## Poisson's ratio and volume per atom in a set of crystals of space group Cm that contain selenium

The table lists 11 crystals of space group Cm that contain selenium with their Poisson's ratio and volume per atom. All values were calculated with PBE+D3(BJ) in the unnamed code.

```
crystal	Poisson's ratio	volume per atom (Å³)
In6Te2SeS3	0.279	29.749
In6TeSe2S3	0.274	28.806
Al2GaTl3TeSe5	0.263	28.378
AlGa2Tl3TeSe5	0.262	28.359
Al2GaIn3Se6	0.255	23.794
Nb2Se3SBr4	0.250	24.736
AlGa2In3Se6	0.241	24.223
Zr2SeS3	0.214	22.518
Zr2Se3S	0.208	23.771
ZrHf2Se5S	0.205	23.917
Hf3Se5S	0.204	23.902
```

Compare the volume per atom with the Poisson's ratio. In most cases the crystal whose volume per atom is larger also has the higher Poisson's ratio. Hf3Se5S and Zr2SeS3 break the pattern. With 23.902 Å³ against 22.518 Å³, Hf3Se5S has the larger volume per atom. Its Poisson's ratio of 0.204 is lower than the 0.214 of Zr2SeS3. With 23.794 Å³ and 23.902 Å³, Al2GaIn3Se6 and Hf3Se5S are nearly level in volume per atom. In Poisson's ratio they differ clearly: 0.255 against 0.204.